Below are the minimum direct gap, electron affinity and ionisation energy for 7 films with (11-20) faces. I computed every value with HSE06@PBE in GPAW. The structures are not relaxed at this level. I took them from an r2SCAN relaxation done beforehand.

| crystal | crystal structure | film | minimum direct gap (eV) | electron affinity (eV) | ionisation energy (eV) |
|---|---|---|---|---|---|
| K2PtC2(11-20) | P-3m1 | 10.4 Å | 1.450 | 1.529 | 2.98 |
| AlGa2As3(11-20) | P3m1 | 4.0 Å | 2.536 | 3.369 | 5.77 |
| AlBN2(11-20) | R3m | 8.5 Å | 3.886 | 2.117 | 5.96 |
| AlP(11-20) | wurtzite | 15.4 Å | 2.666 | 3.481 | 6.13 |
| NaYS2(11-20) | R-3m | 3.9 Å | 4.170 | 2.154 | 6.30 |
| MgS2(11-20) | R-3m | 3.9 Å | 2.989 | 3.554 | 6.33 |
| MgCdS2(11-20) | P3m1 | 8.1 Å | 3.458 | 3.546 | 7.00 |

On the whole the ionisation energy goes up with the electron affinity, with some exceptions. AlGa2As3(11-20) and AlBN2(11-20) do not fit the trend: electron affinity 3.369 eV against 2.117 eV, yet ionisation energy 5.77 eV against 5.96 eV, so the ionisation energy of AlGa2As3(11-20) is lower. Of all rows, MgS2(11-20) shows the largest electron affinity, at 3.554 eV. The smallest electron affinity belongs to K2PtC2(11-20), at 1.529 eV.